The following table presents the mean nearest-neighbour distance, band gap and formation energy of 16 crystals that contain oxygen, as calculated with LDA using VASP.

```
crystal    structure  mean nearest-neighbour distance (Å)  band gap (eV)  formation energy (eV/atom)
Fe2SiO4        I-42m                                 1.73          0.000                       −1.82
NdFeAsO       P4/nmm                                 2.27          0.000                       −1.97
TaNbAg2O6       Amm2                                 1.95          1.146                       −2.09
InWO4           Cmmm                                 1.97          0.000                       −2.15
ReWMoO9         P3m1                                 1.87          0.000                       −2.23
MgZnO2         Fd-3m                                 2.09          2.946                       −2.38
SnSiO4         I-4m2                                 1.82          2.125                       −2.40
VCrO4           Cmmm                                 1.88          0.000                       −2.51
AlGaO3            Cm                                 1.81          3.420                       −2.83
Sr2ZrPbO6      Fm-3m                                 2.23          2.758                       −2.84
AlGaO3           R3c                                 1.87          4.172                       −2.87
MgZnSi2O6         R3                                 1.80          4.837                       −2.88
Ba2LaTaO6       C2/m                                 2.15          3.530                       −3.50
CaHfAl2O6        R32                                 1.91          3.969                       −3.54
CeO2          rutile                                 2.22          2.166                       −3.62
LaScAl2O6       Imm2                                 1.94          3.675                       −3.68
```

For Sr2ZrPbO6 the formation energy is −2.84 eV/atom and for MgZnSi2O6 it is −2.88 eV/atom, almost the same value, while the band gap amounts to 2.758 eV for the former and 4.837 eV for the latter. The table shows a tendency for the band gap to decrease as the formation energy increases, such that crystals with a higher formation energy mostly have a smaller band gap.

A counterexample is provided by AlGaO3 (R3c) and CeO2. With a formation energy of −2.87 eV/atom, AlGaO3 (R3c) exceeds the −3.62 eV/atom of CeO2 in this respect, yet its band gap is larger: 4.172 eV, as opposed to 2.166 eV for CeO2. A comparison of averages gives a mean band gap of 3.809 eV for the 4 crystals that contain aluminium, against 1.626 eV for all other entries.